Point defects in crystals that contain sulfur: density of states near the Fermi level and substitution energy

The following table collects density of states near the Fermi level and substitution energy for 11 point defects in crystals that contain sulfur. These are calculated values, obtained with r2SCAN using VASP.

| crystal | crystal structure | defect | DOS within 0.4 eV of the Fermi level (states/eV per atom) | substitution energy (eV) |
|---|---|---|---|---|
| V5S4 | I4/m | C-doped, cell of 27 atoms | 0.597 | 2.171 |
| Rh3Pb2S2 | R-3m | Cl-doped, cell of 28 atoms | 0.504 | 0.410 |
| YS | rock salt | Cl-doped, cell of 32 atoms | 0.457 | 1.782 |
| Zr2S | CdI2 type | Te-doped, cell of 27 atoms | 0.436 | 3.145 |
| ReMoTe2S2 | Imm2 | Nb-doped, cell of 24 atoms | 0.431 | -0.545 |
| Nb3S4 | P6_3/m | V-doped, cell of 28 atoms | 0.425 | 0.476 |
| HfTaNb2S8 | – | Se-doped, sheet, cell of 36 atoms | 0.367 | 0.349 |
| Re3MoTe4S4 | R3m | Sb-doped, cell of 48 atoms | 0.267 | 2.914 |
| Cd4TeS3 | R-3m | Ga-doped, cell of 32 atoms | 0.117 | 0.615 |
| TaBiSN2 | P-6m2 | Si-doped, cell of 30 atoms | 0.097 | -3.424 |
| LaZnSbS | P4/nmm | Zr-doped, cell of 32 atoms | 0.085 | 2.066 |

Of all the crystals listed, C-doped V5S4 has the highest density of states near the Fermi level, at 0.597 states/eV per atom. The lowest density of states near the Fermi level belongs to Zr-doped LaZnSbS, at 0.085 states/eV per atom. In this table the substitution energy and the density of states near the Fermi level show no clear relation to each other.